# Calculated formation energy and maximum zone-centre phonon frequency without LO shift for crystals that contain oxygen

Here are 13 crystals that contain oxygen with their formation energy and maximum zone-centre phonon frequency without LO shift. The values were calculated with MACE-MPA-0, using MACE 0.3.16. I should add that the mean atomic mass was not calculated in the runs. You get it from the formula alone.

| crystal | mean atomic mass (u) | formation energy (eV/atom) | max. phonon at Γ, no LO shift (cm⁻¹) |
|---|---|---|---|
| Ba3Tl2O6 (I4/mmm) | 83 | -1.87 | 458.8 |
| Tl3Cu5O4 (C2) | 83 | -0.55 | 630.6 |
| LuNbPb2O6 (P4/mmm) | 78 | -2.35 | 747.6 |
| Ba3In2S3O3 (Imm2) | 71 | -1.74 | 552.7 |
| SrZrHfPbO6 (I-4) | 66 | -3.07 | 763.0 |
| Ta3GeO8 (I-42m) | 62 | -2.51 | 729.5 |
| LaZrAlPbO6 (F-43m) | 56 | -2.94 | 772.2 |
| Mg2HfSn2O8 (C2/m) | 46 | -2.46 | 665.5 |
| K3TaNb2O9 (Cm) | 42 | -2.67 | 812.6 |
| SrTi2SnO6 (I-42m) | 40 | -2.84 | 767.6 |
| Zr2TiSnO8 (I-42m) | 40 | -2.92 | 706.1 |
| SnCO4 (P321) | 32 | -0.87 | 1135.9 |
| SiO2 (P6_322) | 20 | -2.98 | 1225.0 |

The mean atomic mass and the maximum zone-centre phonon frequency without LO shift mostly move in opposite directions here, with a higher mean atomic mass usually meaning a lower maximum zone-centre phonon frequency without LO shift. Compare LaZrAlPbO6 with Zr2TiSnO8: the mean atomic mass is 56 u for LaZrAlPbO6 and 40 u for Zr2TiSnO8, so LaZrAlPbO6 has the higher mean atomic mass. Even so, its maximum zone-centre phonon frequency without LO shift of 772.2 cm⁻¹ is higher than the 706.1 cm⁻¹ of Zr2TiSnO8. The maximum zone-centre phonon frequency without LO shift ranges from 458.8 cm⁻¹ for Ba3Tl2O6 up to 1225.0 cm⁻¹ for SiO2.